### Calculated maximum zone-centre phonon frequency without LO shift, volume per atom and minimum optical phonon frequency of crystals that contain fluorine

For 7 crystals that contain fluorine, the table reports the maximum zone-centre phonon frequency without LO shift, volume per atom and minimum optical phonon frequency as calculated with r2SCAN in VASP.

| crystal | max. phonon at Γ, no LO shift (cm⁻¹) | volume per atom (Å³) | min. optical phonon at Γ (cm⁻¹) |
|---|---|---|---|
| InH2F (P4/mmm) | 1684.83 | 15.092 | 83.5 |
| AgHF2 (R-3m) | 1449.35 | 13.888 | 114.9 |
| Sc3C2F (P-3m1) | 653.69 | 13.229 | 90.7 |
| RbBiF4 (R-3m) | 429.67 | 18.277 | 52.9 |
| CaF2 (Pnma) | 428.12 | 12.336 | 88.3 |
| BaClF (P4/nmm) | 285.91 | 23.327 | 82.5 |
| Cs3TeF (Pm-3m) | 165.00 | 40.012 | 34.5 |

Crystals with a higher minimum optical phonon frequency tend to have a smaller volume per atom, though not in every case. AgHF2 runs against this trend. Its minimum optical phonon frequency is higher than that of CaF2 (114.9 cm⁻¹ against 88.3 cm⁻¹), yet its volume per atom is larger (13.888 Å³ against 12.336 Å³). At 40.012 Å³, the volume per atom of Cs3TeF is the largest in the table. The smallest volume per atom belongs to CaF2, with 12.336 Å³.